The band gaps of crystals that contain oxygen from calculation

Below are the band gaps of 18 crystals that contain oxygen. They were calculated, not measured. The method was MS2, and the program was VASP 6.6.1. The crystal structures had been relaxed with r2SCAN before these calculations. Unlike the other columns, the mean atomic mass is fixed by the formula.

| crystal | band gap (eV) | mean atomic mass (u) |
|---|---|---|
| Ba3Nb2O8 (R-3m) | 5.00 | 56 |
| Mg4TiSiO8 (P3m1) | 4.92 | 22 |
| LaYMgO4 (Aem2) | 4.08 | 45 |
| NaLaHf2O6 (P4/mmm) | 3.83 | 61 |
| ZrHfSn2O8 (Pm) | 3.25 | 53 |
| Pb2SO5 (C2/m) | 3.24 | 66 |
| WPb2O5 (C2/m) | 3.00 | 85 |
| MoPb2O5 (C2/m) | 2.82 | 74 |
| Sc2TaNbO8 (C222) | 2.56 | 41 |
| KZr2BiO6 (P4/mmm) | 2.18 | 53 |
| SnO2 (P3_221) | 2.02 | 50 |
| V2O5 (Pmmn) | 1.98 | 26 |
| ZnCdSnO4 (Pmma) | 0.75 | 51 |
| Ba2SrCaNb4O12 (I4/mmm) | 0.00 | 48 |
| LaO (zinc blende) | 0.00 | 77 |
| HfCdCu2O4 (I4mm) | 0.00 | 60 |
| La2SbO2 (I4/mmm) | 0.00 | 86 |
| TaNb2WO8 (Cmm2) | 0.00 | 57 |

The mean atomic masses and the band gaps of these crystals appear unrelated. Ba3Nb2O8 and TaNb2WO8 have nearly the same mean atomic mass, 56 u and 57 u. Their band gaps differ clearly, 5.00 eV against 0.00 eV.